The table lists the gap between filled and empty levels and maximum atomic spin moment of 7 point defects in crystals that contain hafnium, calculated with LAK in VASP. All calculations use structures relaxed beforehand with PBEsol.

```json
[
  {"crystal": "Hf3N4", "crystal structure": "Fd-3m", "defect": "Al-doped, cell of 28 atoms", "gap between filled and empty levels (eV)": 0.000, "max. spin moment of an atom (μB)": 0.080},
  {"crystal": "HfTi3O8", "crystal structure": "Cmmm", "defect": "12.5% N", "gap between filled and empty levels (eV)": 1.055, "max. spin moment of an atom (μB)": 0.558},
  {"crystal": "HfSiGe2O8", "crystal structure": "Cmmm", "defect": "12.5% N", "gap between filled and empty levels (eV)": 1.109, "max. spin moment of an atom (μB)": 0.600},
  {"crystal": "ZrHfO4", "crystal structure": "C2/m", "defect": "Zr vacancy, cell of 35 atoms", "gap between filled and empty levels (eV)": 0.130, "max. spin moment of an atom (μB)": 0.605},
  {"crystal": "HfO2", "crystal structure": "P4_2/mnm", "defect": "Hf vacancy, cell of 23 atoms", "gap between filled and empty levels (eV)": 0.000, "max. spin moment of an atom (μB)": 0.652},
  {"crystal": "Zr3HfO8", "crystal structure": "I-42m", "defect": "Nb-doped, cell of 24 atoms", "gap between filled and empty levels (eV)": 0.493, "max. spin moment of an atom (μB)": 0.862},
  {"crystal": "ZrHf3O8", "crystal structure": "Amm2", "defect": "V-doped, cell of 24 atoms", "gap between filled and empty levels (eV)": 0.677, "max. spin moment of an atom (μB)": 0.986}
]
```

Sorting by gap between filled and empty levels leaves the maximum atomic spin moment without a recognizable pattern.